In the following table, 10 crystals that contain iron are compared by their net spin moments per atom. These values come from calculations with r2SCAN in VASP 6.6.1. For the relaxation of the crystal structures, LDA was used, a different method from the one behind these values. The mean atomic mass does not come from the calculations, since it is fixed by the chemical formula.

\begin{tabular}{lrrr}
\hline
crystal & structure & net moment per atom (μB) & mean atomic mass (u) \\
\hline
Ga2FeWGe2 & P-4m2 & 0.464 & 87.4 \\
Fe2Ni3 & C2/m & 1.511 & 57.6 \\
Cs2GaFeS4 & C2 & 0.000 & 65.0 \\
Cs2TlFeF6 & Fm-3m & 0.500 & 64.0 \\
MnFe2Ni8Pd & Pmmm & 1.295 & 61.9 \\
Ga4Fe2WMoGe4 & I-42m & 0.462 & 80.1 \\
Ga2FeMoGe2 & P-4m2 & 0.462 & 72.8 \\
SrFeSO2 & P4/mmm & 0.754 & 41.5 \\
NbGa4Fe2WGe4 & I-42m & 0.406 & 79.8 \\
Sr2FeCoO6 & Fm-3m & 0.597 & 38.6 \\
\hline
\end{tabular}

Of the crystals in the table, Fe2Ni3 has the largest net spin moment per atom, at 1.511 μB, and Cs2GaFeS4 has the smallest net spin moment per atom, at 0.000 μB. As a rough trend, the net spin moment per atom is smaller for crystals whose mean atomic mass is higher.

An exception is Ga2FeWGe2: its mean atomic mass is higher than that of Cs2GaFeS4 (87.4 u against 65.0 u), yet its net spin moment per atom is larger (0.464 μB against 0.000 μB). Fe2Ni3 and Sr2FeCoO6 also go against the tendency. Although Fe2Ni3 has a higher mean atomic mass than Sr2FeCoO6, at 57.6 u versus 38.6 u, the net spin moment per atom of Fe2Ni3 is larger, with 1.511 μB against 0.597 μB for Sr2FeCoO6. If the table is split, the 5 crystals that contain gallium give a mean net spin moment per atom of 0.359 μB, and the remaining crystals give 0.931 μB.